# Calculated basal-plane Drude plasma energy, shear modulus, bulk modulus and Poisson's ratio for crystals of space group P4/mmm

Using the unnamed code and the r2SCAN method, we computed the basal-plane Drude plasma energy, shear modulus, bulk modulus and Poisson's ratio for 9 crystals of space group P4/mmm, and the table gathers them in one place.

```
crystal,basal-plane Drude plasma energy (eV),shear modulus (GPa),bulk modulus (GPa),Poisson's ratio
TaNb,8.3,39.2,188.67,0.4029
TiTa3Ru2,4.0,77.4,224.85,0.3456
ZrVC2,4.1,182.7,251.51,0.2076
Ru2SiGe,6.2,100.5,254.64,0.3255
ZrHfN2,9.1,161.6,272.87,0.2527
TaW2Mo,6.8,124.4,278.74,0.3057
HfTiN2,7.9,182.7,282.22,0.2338
TiNbC2,6.0,218.3,289.57,0.1987
HfNbCN,7.6,188.0,291.57,0.2347
```

The basal-plane Drude plasma energy does not appear to follow the Poisson's ratio in any clear way for this set of crystals. Of all the crystals in the table, ZrHfN2 has the highest basal-plane Drude plasma energy, at 9.1 eV, and TiTa3Ru2 has the lowest, at 4.0 eV.